Results for crystals of space group Pmc2_1, effective electron mass, effective hole mass and volume per atom

Calculated here with r2SCAN in VASP 6.6.1: effective electron mass, effective hole mass and volume per atom of 8 crystals of space group Pmc2_1, one row per crystal. The column for mean atomic mass is fixed by each formula and was not calculated.

| crystal | mean atomic mass (u) | electron mass (mₑ) | hole mass (mₑ) | volume per atom (Å³) |
|---|---|---|---|---|
| SrMgC2O6 | 23.2 | 2.028 | 2.4 | 11.2 |
| HgSiH2O4 | 36.8 | 0.330 | 1.6 | 9.0 |
| GaAlP2 | 39.7 | 0.310 | 0.4 | 20.4 |
| GaAlAs2 | 61.6 | 0.256 | 0.2 | 22.8 |
| HgSnH2O4 | 48.2 | 0.249 | 2.4 | 11.1 |
| ZnHgS2 | 82.5 | 0.115 | 0.3 | 22.6 |
| GaInN2 | 53.1 | 0.096 | 0.3 | 13.4 |
| CdHgS2 | 94.3 | 0.082 | 0.2 | 25.8 |

As a rule, though with exceptions, the volume per atom is smaller in crystals whose effective hole mass is larger. Not every pair follows the tendency. The effective hole mass of SrMgC2O6 is larger than that of HgSiH2O4 (2.4 mₑ versus 1.6 mₑ), while its volume per atom of 11.2 Å³ is larger than the 9.0 Å³ of HgSiH2O4. Range of volume per atom: from 9.0 Å³ for HgSiH2O4 up to 25.8 Å³ for CdHgS2. Among the 3 crystals that contain oxygen, the mean volume per atom comes to 10.4 Å³, while the others have a mean of 21.0 Å³.